Mean nearest-neighbour distance, density, maximum zone-centre phonon frequency without LO shift and minimum optical phonon frequency were calculated for 12 crystals of space group P-4m2 that contain arsenic with PBEsol in VASP 6.6.1 and are collected below.

| crystal | mean nearest-neighbour distance (Å) | density (g/cm³) | max. phonon at Γ, no LO shift (cm⁻¹) | min. optical phonon at Γ (cm⁻¹) |
|---|---|---|---|---|
| CsIn2Ag2As3 | 2.79 | 6.4 | 188.59 | -82.11 |
| In3AgAs2Se2 | 2.62 | 5.7 | 219.80 | 29.70 |
| YGaAs2 | 2.57 | 4.6 | 224.29 | 38.09 |
| ZnSnAs2 | 2.49 | 5.5 | 237.09 | 54.87 |
| GaIn3As4 | 2.58 | 5.5 | 240.42 | 47.91 |
| In6SbAs2P3 | 2.60 | 5.2 | 305.64 | 34.77 |
| In4AsP3 | 2.56 | 5.0 | 320.84 | 51.62 |
| GaIn2As2P | 2.51 | 5.2 | 325.33 | 40.29 |
| GaInAsP | 2.47 | 5.0 | 339.01 | 46.97 |
| Al3GaSb2As2 | 2.54 | 4.4 | 354.18 | 48.80 |
| Ga4AsP3 | 2.37 | 4.5 | 372.36 | 73.53 |
| Al4AsP3 | 2.38 | 2.7 | 456.26 | 92.47 |

Crystals with a higher maximum zone-centre phonon frequency without LO shift mostly have a lower density. Counterexample: maximum zone-centre phonon frequency without LO shift of GaIn2As2P is higher than that of YGaAs2 (325.33 cm⁻¹, 224.29 cm⁻¹), yet the density of GaIn2As2P is higher (5.2 g/cm³, 4.6 g/cm³). Where the phonon table shows a negative frequency, the frequency is imaginary, and the structure is not stable in the form listed.